### Poisson's ratio, Young's modulus and elastic constant C44 of crystals that contain oxygen

This table gives Poisson's ratio, Young's modulus and elastic constant C44 for 7 crystals that contain oxygen. They were computed in MACE at the MACE-MPA-0 level.

```
crystal     structure  Poisson's ratio  Young's modulus (GPa)  C44 (GPa)
BaSrHfSnO6     P4/mmm             0.24                    225         82
MgTi4MnO8       F-43m             0.40                     92         37
HfCdO3            R32             0.37                     99         34
HfNbGe2O8       I-4m2             0.33                    208         70
Ca3ZnO4         P-43m             0.36                     63         33
LaO         rock salt             0.33                    171         56
MgHg3S2O2        P3m1             0.39                     38         10
```

A higher Young's modulus is, as a rule, accompanied by a lower Poisson's ratio. MgTi4MnO8 and Ca3ZnO4 go against this tendency. The Young's modulus of MgTi4MnO8 is higher (92 GPa against 63 GPa), yet its Poisson's ratio is higher: 0.40 against 0.36. Of all entries, MgTi4MnO8 has the highest Poisson's ratio (0.40) and BaSrHfSnO6 the lowest (0.24).